Calculated lattice parameter c and density of crystals of space group R-3m that contain chlorine

For 9 crystals of space group R-3m that contain chlorine, the lattice parameter c and density were computed at the PBE+D3(BJ) level with SIESTA. The results are collected in the table.

<table>
<tr><th>crystal</th><th>c (Å)</th><th>density (g/cm³)</th></tr>
<tr><td>Ag2BrCl</td><td>19.4142</td><td>6.1</td></tr>
<tr><td>CdCl2</td><td>17.2469</td><td>4.1</td></tr>
<tr><td>LiAgCl2</td><td>18.9572</td><td>4.1</td></tr>
<tr><td>ZnCl2</td><td>17.3248</td><td>3.6</td></tr>
<tr><td>RbLaCl4</td><td>25.2355</td><td>3.3</td></tr>
<tr><td>Ca2NCl</td><td>19.6886</td><td>2.9</td></tr>
<tr><td>Na2BrCl</td><td>19.9346</td><td>2.8</td></tr>
<tr><td>MgCl2</td><td>17.4908</td><td>2.4</td></tr>
<tr><td>CaCl2</td><td>16.2022</td><td>2.3</td></tr>
</table>

The density ranges from 2.3 g/cm³ for CaCl2 to 6.1 g/cm³ for Ag2BrCl. No clear relation between the lattice parameter c and the density is apparent in this table. A close match in the lattice parameter c is found between CdCl2 and MgCl2 (17.2469 Å and 17.4908 Å). Their densities, 4.1 g/cm³ and 2.4 g/cm³, are clearly apart.